## Calculated band gap and effective electron mass of crystals that contain sodium

Below are the band gap and effective electron mass of 9 crystals that contain sodium. They come from r2SCAN calculations in VASP. Structural relaxation was done separately, with PBE.

```
crystal	band gap (eV)	electron mass (mₑ)
Na3Li3Bi2 (P3m1)	0.617	0.1
Na3Li3Sb2 (P3m1)	1.327	0.4
NaCrTeS4 (P2/m)	0.951	0.4
Na2TaNbO6 (P4/m)	2.333	0.5
Ba4NaSb3O (I4/mcm)	0.895	0.5
Na2CO3 (P6_3/mmc)	3.799	0.6
NaCrS2 (C2/m)	1.576	0.7
NaMn2InTe4 (I-42m)	1.671	0.7
NaLi3C2O6 (C2/m)	4.491	0.7
```

The band gap is largest for NaLi3C2O6, at 4.491 eV, and smallest for Na3Li3Bi2, at 0.617 eV. Crystals with a larger effective electron mass tend to have a larger band gap. Ba4NaSb3O and Na3Li3Sb2 go against this trend. The effective electron mass of Ba4NaSb3O is larger (0.5 mₑ against 0.4 mₑ). Yet its band gap is smaller: 0.895 eV against 1.327 eV. These calculations do not show whether all of these crystals can be made. Some exist only on paper.